Density and mean nearest-neighbour distance of crystals of space group P3m1

VASP was used with r2SCAN to calculate density and mean nearest-neighbour distance. The calculations cover 9 crystals of space group P3m1. The table below gives the results. The mean atomic mass is fixed by the composition. The calculations play no part in it.

| crystal | density (g/cm³) | mean atomic mass (u) | mean nearest-neighbour distance (Å) |
|---|---|---|---|
| Si7PbC8 | 4.63 | 31.2 | 1.90 |
| MoSi2C3 | 4.65 | 31.4 | 1.91 |
| InB2As2P | 5.06 | 52.9 | 2.11 |
| HfNb2Mo3N6 | 9.65 | 61.3 | 2.20 |
| ZrHf2TiC2N2 | 9.77 | 68.5 | 2.25 |
| ZnCu3S4 | 4.48 | 48.0 | 2.25 |
| Co3Ni5Si2Ge2 | 8.49 | 56.0 | 2.32 |
| Hg6Se5S | 7.75 | 135.9 | 2.65 |
| MgCdTe2 | 4.71 | 98.0 | 2.81 |

- Of all crystals in the table, MgCdTe2 has the largest mean nearest-neighbour distance, with 2.81 Å. Si7PbC8 has the smallest, with 1.90 Å.
- As a rule, the mean nearest-neighbour distance is larger in crystals whose mean atomic mass is higher.
- Compare HfNb2Mo3N6 with ZnCu3S4. The mean atomic mass is 61.3 u for HfNb2Mo3N6 and 48.0 u for ZnCu3S4, so it is higher for HfNb2Mo3N6. The mean nearest-neighbour distance is 2.20 Å for HfNb2Mo3N6 and 2.25 Å for ZnCu3S4, which is smaller for HfNb2Mo3N6.